The following table gives 6 point defects in crystals that contain sulfur together with their maximum gap near the Fermi level and maximum shift of a host atom, as obtained from PBEsol calculations run in Quantum ESPRESSO 7.5.

| crystal | crystal structure | defect | max. gap near the Fermi level (eV) | max. shift of a host atom (Å) |
|---|---|---|---|---|
| WS2 | – | W vacancy, sheet, cell of 35 atoms | 0.87 | 0.06 |
| Zn2SeS | P3m1 | Zn vacancy (next to 3 S and 1 Se), cell of 35 atoms | 1.65 | 0.21 |
| PbS | rock salt | F interstitial, cell of 33 atoms | 0.27 | 0.27 |
| Mg2Cd2Te3S | Pmm2 | Cd vacancy (next to 4 Te), cell of 31 atoms | 1.01 | 0.41 |
| Cd3Se2S | Cm | S vacancy (site 2 of 2), cell of 23 atoms | 1.10 | 0.84 |
| MgSc4ZnS8 | F-43m | Zn interstitial, cell of 29 atoms | 0.76 | 2.18 |

The maximum gap near the Fermi level ranges from 0.27 eV for the F interstitial in PbS up to 1.65 eV for the Zn vacancy in Zn2SeS. In this table the maximum gap near the Fermi level and the maximum shift of a host atom show no clear relation to each other.